**Table of distance to the site's neighbours, change in volume per atom and density of states near the Fermi level for point defects in crystals that contain palladium**

The table lists the distance to the site's neighbours, change in volume per atom and density of states near the Fermi level of 6 point defects in crystals that contain palladium, as calculated with HSEsol in the unnamed plane-wave code.

| crystal | crystal structure | defect | mean distance to neighbours (Å) | change in volume (%) | DOS within 0.4 eV of the Fermi level (states/eV per atom) |
|---|---|---|---|---|---|
| Pd | fcc | W-doped, cell of 27 atoms | 2.681 | 0.00 | 1.01 |
| ScInPdPt | F-43m | Tl-doped, cell of 32 atoms | 2.854 | 0.32 | 0.37 |
| Cu2AuPd6Sn3 | Pmmm | 25% Ga | 2.798 | 1.35 | 0.32 |
| TaPd3 | I4/mmm | Ti-doped, cell of 36 atoms | 2.750 | -0.28 | 0.27 |
| Cu3Pd | Cu3Au type | Au-doped, cell of 32 atoms | 2.616 | 0.53 | 0.21 |
| Pd2Si | P-62m | Cu-doped, cell of 27 atoms | 2.431 | -0.69 | 0.14 |

When the crystals are compared by density of states near the Fermi level, those with the higher values are mostly found to have a larger distance to the site's neighbours too. This does not hold for every pair. W-doped Pd has a higher density of states near the Fermi level than Cu2AuPd6Sn3 with 25% Ga (1.01 states/eV per atom against 0.32 states/eV per atom), but a smaller distance to the site's neighbours (2.681 Å against 2.798 Å). Among the listed crystals, the distance to the site's neighbours is largest for Tl-doped ScInPdPt, at 2.854 Å, and smallest for Cu-doped Pd2Si, at 2.431 Å.